For 8 point defects in crystals that contain nitrogen, the density of states near the Fermi level and change in volume per atom given here were calculated with r2SCAN, using VASP.

```
crystal    crystal structure                      defect  DOS within 0.4 eV of the Fermi level (states/eV per atom)  change in volume (%)
HfMoN2                   P-6                    16.7% Zr                                                       0.20                 0.234
ZrNbN2                  Pmma                       25% O                                                       0.30                 0.466
YIn3N4                 Pm-3m                     6.25% C                                                       0.30                 0.615
Zr3Hf5N8                P2/m                     12.5% C                                                       0.26                 1.090
VN                 NiAs type                       25% O                                                       0.48                 1.297
Ta2Nb3CN4               P3m1  Si-doped, cell of 40 atoms                                                       0.30                 2.458
ZrN                rock salt   S-doped, cell of 32 atoms                                                       0.32                 3.096
Zr4TiN5                 R-3m                     6.67% S                                                       0.36                 3.296
```

At the upper end of the density of states near the Fermi level values stands VN with 25% O, with 0.48 states/eV per atom. At the lower end stands HfMoN2 with 16.7% Zr, with 0.20 states/eV per atom. Crystals with a higher density of states near the Fermi level tend, on the whole, to have a larger change in volume per atom as well.

ZrNbN2 with 25% O and Zr3Hf5N8 with 12.5% C illustrate that the relation is not strict: ZrNbN2 with 25% O has the higher density of states near the Fermi level of the two (0.30 states/eV per atom against 0.26 states/eV per atom), yet the smaller change in volume per atom (0.466 % against 1.090 %). VN with 25% O and S-doped ZrN likewise depart from the tendency: VN with 25% O has the higher density of states near the Fermi level (0.48 states/eV per atom against 0.32 states/eV per atom), but its change in volume per atom of 1.297 % is smaller than that of S-doped ZrN, which is 3.096 %.